**Memo on volume per atom and minimum direct gap of crystals that contain silicon**

The volume per atom and minimum direct gap of 15 crystals that contain silicon are tabulated below. I obtained them from calculations with PBE, carried out in SIESTA.

| crystal | structure | volume per atom (Å³) | minimum direct gap (eV) |
|---|---|---|---|
| SiGe5N8 | Pm | 12.6 | 2.0 |
| NaInSi2O6 | C2/c | 12.1 | 3.4 |
| TiSiO4 | F-43m | 21.1 | 4.2 |
| Li2SiO3 | Cmc2_1 | 10.2 | 5.4 |
| Zr2Si3C5 | R3m | 12.9 | 0.8 |
| MgSiN2 | R3m | 11.2 | 1.3 |
| ZrHf2SiO8 | P2 | 12.9 | 3.6 |
| Sc2Si2O7 | C2/m | 11.8 | 4.5 |
| Mg3ZnSi2Ge2N8 | P1 | 11.5 | 3.1 |
| SiC | Imm2 | 11.2 | 1.2 |
| In2SiGeO7 | Cm | 13.0 | 2.1 |
| Mg4SiGe | P4/mmm | 22.1 | 0.3 |
| SnSiO4 | P6_3 | 19.2 | 2.7 |
| ZrSi2O6 | C2 | 15.5 | 5.5 |
| ZrSiO4 | P6_3mc | 23.9 | 5.3 |

Comparing volume per atom with minimum direct gap across these crystals gives no recognisable trend. I find the largest volume per atom for ZrSiO4, 23.9 Å³, and the smallest volume per atom for Li2SiO3, 10.2 Å³.